**Calculated density of states near the Fermi level and maximum atomic spin moment of point defects in crystals that contain platinum**

Below are 16 point defects in crystals that contain platinum with their density of states near the Fermi level and maximum atomic spin moment, each calculated with PBEsol using FLEUR.

| crystal | crystal structure | defect | DOS within 0.4 eV of the Fermi level (states/eV per atom) | max. spin moment of an atom (μB) |
|---|---|---|---|---|
| Co5PdPt4 | P4/mmm | 25% Au | 1.215 | 1.868 |
| Fe2Co3Ni2Pt | Pmmm | 25% Mn | 0.994 | 3.066 |
| CoNiPt | P3m1 | 25% Cu | 1.118 | 1.862 |
| Fe5Ni3Pt2 | P4/mmm | 20% Ru | 0.975 | 2.727 |
| MnPt8 | I4/mmm | C interstitial, cell of 28 atoms | 1.045 | 3.452 |
| MnFe2Ni5Pt4 | P4mm | 20% Au | 0.937 | 3.397 |
| CoCuPt | P3m1 | 25% Ru | 1.020 | 1.785 |
| Cu3Pt | Cu3Au type | 25% Fe | 0.541 | 2.849 |
| FeNiPt2 | P4/mmm | 25% Co | 1.044 | 3.128 |
| Pt | fcc | Mn-doped, cell of 27 atoms | 1.383 | 3.688 |
| FeNi4Pt | P3m1 | 25% Li | 0.924 | 2.542 |
| Fe2PdPt | Cmmm | 25% Au | 0.744 | 2.911 |
| CoPt | P4/mmm | 12.5% Ir | 1.251 | 1.859 |
| Fe3Ni4Pd3Pt2 | P2/m | 25% Cu | 0.907 | 3.125 |
| Fe6PdPt | P4/mmm | 16.7% Ru | 1.239 | 2.660 |
| Fe2CoPt | P-6m2 | 25% Al | 1.178 | 2.559 |

No crystal here exceeds Mn-doped Pt in density of states near the Fermi level (1.383 states/eV per atom), and none falls below Cu3Pt with 25% Fe (0.541 states/eV per atom). The maximum atomic spin moment and the density of states near the Fermi level show no clear relation in this table.